The table that follows gathers 8 crystals that contain phosphorus together with their elastic constant C12, maximum zone-centre phonon frequency without LO shift and Young's modulus. The values are not measured but calculated, with r2SCAN+D3(BJ) as implemented in GPAW.

| crystal | C12 (GPa) | max. phonon at Γ, no LO shift (cm⁻¹) | Young's modulus (GPa) |
|---|---|---|---|
| NaHgP (P6_3mc) | 44 | 232.8 | 39 |
| InP (zinc blende) | 56 | 301.4 | 90 |
| PI3 (P6_3) | 4 | 304.4 | 13 |
| InP (wurtzite) | 53 | 340.0 | 89 |
| GaP (wurtzite) | 61 | 386.1 | 140 |
| AlGaInP3 (P3m1) | 53 | 447.8 | 116 |
| Al3BAs2P2 (P3m1) | 56 | 683.3 | 134 |
| GaBP2 (P-4m2) | 35 | 687.1 | 215 |

The maximum zone-centre phonon frequency without LO shift ranges from 232.8 cm⁻¹ for NaHgP to 687.1 cm⁻¹ for GaBP2. Looking down the table, I see that the crystals with a higher maximum zone-centre phonon frequency without LO shift mostly show a higher Young's modulus too. Consider PI3 and NaHgP. The maximum zone-centre phonon frequency without LO shift is 304.4 cm⁻¹ for PI3 and 232.8 cm⁻¹ for NaHgP, so PI3 has the higher maximum zone-centre phonon frequency without LO shift. Its Young's modulus, however, is lower: 13 GPa, as against 39 GPa. I find Al3BAs2P2 and GaBP2 almost equal in maximum zone-centre phonon frequency without LO shift (683.3 cm⁻¹ and 687.1 cm⁻¹), yet far apart in Young's modulus (134 GPa and 215 GPa).